Below are 14 crystals that contain platinum with their Poisson's ratio and minimum optical phonon frequency, each calculated with MACE-MPA-0 using MACE.

\begin{tabular}{lrrr}
\hline
crystal & structure & Poisson's ratio & min. optical phonon at Γ (cm⁻¹) \\
\hline
PtPbTeS & R3m & 0.4196 & 19.0 \\
CoCuPtMo9 & P4mm & 0.4084 & 65.2 \\
Al2CoPt & Imm2 & 0.3675 & 76.2 \\
Pt4SiGe3 & Pm & 0.3594 & 27.2 \\
Fe5CuPt2 & Cmmm & 0.3561 & 76.6 \\
Fe2Ni2Pt & Cm & 0.3382 & 103.5 \\
LiMgPtSn & F-43m & 0.3203 & 113.2 \\
Ni2PtRuSi4 & Pm & 0.3176 & 92.3 \\
VPt2Si3 & Pmc2\_1 & 0.3072 & 49.5 \\
FeCoNiPt & Pmmm & 0.3041 & 134.5 \\
FeNi2Pt & Pmm2 & 0.3037 & 97.0 \\
Co2NiPt & C2/m & 0.2963 & 108.6 \\
CoNiPtRu & Pmmm & 0.2933 & 102.5 \\
Co8Pt & I4/mmm & 0.2750 & 119.2 \\
\hline
\end{tabular}

No crystal here exceeds PtPbTeS in Poisson's ratio (0.4196), and none falls below Co8Pt (0.2750). As a rule, the Poisson's ratio is lower where the minimum optical phonon frequency is higher, with some exceptions. Compared with FeNi2Pt, LiMgPtSn has a higher minimum optical phonon frequency (113.2 cm⁻¹ against 97.0 cm⁻¹) and still a Poisson's ratio that is higher (0.3203 against 0.3037).